Calculated density of states near the Fermi level and work function of films with (010) faces

The density of states near the Fermi level and work function of 6 films with (010) faces were calculated with r2SCAN+SOC, using the unnamed plane-wave code, and are collected in the table. The geometries used here come from relaxations with r2SCAN.

```
crystal,crystal structure,film,DOS within 0.2 eV of the Fermi level (states/eV per atom),work function (eV)
Ti2SiGe(010),C2/m,5.4 Å,0.825,4.1
ThWB4(010),Cmmm,14.4 Å,0.316,3.1
ThReB4(010),Cmmm,4.8 Å,0.681,3.3
Cu2GeTe3(010),Imm2,12.6 Å,0.153,4.6
PdPtSiGe(010),Pmc2_1,18.3 Å,0.331,4.2
TiTaSi4(010),Amm2,3.5 Å,0.737,4.7
```

Across this table, the work function gives no clear guide to the density of states near the Fermi level. For the 3 crystals that contain silicon, the mean density of states near the Fermi level is 0.631 states/eV per atom. The remaining crystals give 0.383 states/eV per atom.